Calculations with PBE in VASP 6.6.1 give the density and volume per atom of the 10 crystals of space group Cmcm collected in the table. The mean atomic mass is not a result of the calculations. It follows directly from the chemical formula.

| crystal | mean atomic mass (u) | density (g/cm³) | volume per atom (Å³) |
|---|---|---|---|
| LiGeN | 31 | 4.416 | 11.7 |
| HfGe2 | 108 | 9.895 | 18.1 |
| RbGeN | 57 | 4.853 | 19.6 |
| AlC | 19 | 3.077 | 10.5 |
| Nd4O | 119 | 7.302 | 27.0 |
| BiS | 121 | 7.581 | 26.4 |
| K | 39 | 0.881 | 73.7 |
| MgC | 18 | 2.922 | 10.3 |
| Ti2C | 36 | 5.292 | 11.3 |
| MgBeS3 | 26 | 2.466 | 17.4 |

No crystal in the table exceeds K in volume per atom, which reaches 73.7 Å³ there, and none falls below MgC, at 10.3 Å³. There is a tendency for volume per atom and mean atomic mass to go together: a larger volume per atom generally comes with a higher mean atomic mass. Compare K with HfGe2. The volume per atom of K is 73.7 Å³, that of HfGe2 18.1 Å³, and yet the mean atomic mass of K (39 u) is lower than that of HfGe2 (108 u). The comparison of MgBeS3 with Ti2C provides a further case. For MgBeS3 the volume per atom is 17.4 Å³, which is larger than the 11.3 Å³ found for Ti2C, and yet the mean atomic mass of MgBeS3, at 26 u, is lower than that of Ti2C, at 36 u. Among the crystals listed, 3 contain carbon. Their volume per atom averages 10.7 Å³, compared with 27.7 Å³ for the others.